**Calculated effective hole mass and band gap of crystals that contain sodium**

Table entries give the effective hole mass and band gap for 12 crystals that contain sodium. These values come from PBEsol calculations carried out in Quantum ESPRESSO. Measured band gaps are usually larger than those calculated with PBEsol.

```json
[
  {"crystal": "Na2FeO4", "structure": "Cmcm", "hole mass (mₑ)": 2.245, "band gap (eV)": 0.472},
  {"crystal": "NaTaS3", "structure": "R3c", "hole mass (mₑ)": 0.804, "band gap (eV)": 0.789},
  {"crystal": "RbNaO", "structure": "P4/nmm", "hole mass (mₑ)": 2.820, "band gap (eV)": 0.873},
  {"crystal": "Na3LiS4", "structure": "P-6m2", "hole mass (mₑ)": 0.794, "band gap (eV)": 1.054},
  {"crystal": "NaLiS2", "structure": "P-3m1", "hole mass (mₑ)": 1.446, "band gap (eV)": 1.085},
  {"crystal": "Na2Se", "structure": "antifluorite", "hole mass (mₑ)": 0.730, "band gap (eV)": 1.985},
  {"crystal": "BaNa4S2Br2", "structure": "P4/mmm", "hole mass (mₑ)": 1.401, "band gap (eV)": 2.081},
  {"crystal": "NaZnBO3", "structure": "C2/c", "hole mass (mₑ)": 1.379, "band gap (eV)": 2.995},
  {"crystal": "NaInW2O8", "structure": "P2", "hole mass (mₑ)": 2.520, "band gap (eV)": 2.999},
  {"crystal": "NaLaSO", "structure": "P4/nmm", "hole mass (mₑ)": 0.749, "band gap (eV)": 3.144},
  {"crystal": "Na4H3Cl", "structure": "Pm-3m", "hole mass (mₑ)": 1.299, "band gap (eV)": 3.228},
  {"crystal": "Na4MgCdCl8", "structure": "P2/m", "hole mass (mₑ)": 1.528, "band gap (eV)": 3.971}
]
```

- The effective hole mass ranges from 0.730 mₑ for Na2Se to 2.820 mₑ for RbNaO.
- The band gap and the effective hole mass appear to vary independently of each other within this set.
- Among the 5 entries that contain oxygen, the mean effective hole mass is 1.943 mₑ. Among the other entries, it is 1.143 mₑ.
- NaZnBO3 and NaInW2O8 have nearly the same band gap, at 2.995 eV and 2.999 eV. Their effective hole masses, however, differ clearly: 1.379 mₑ and 2.520 mₑ.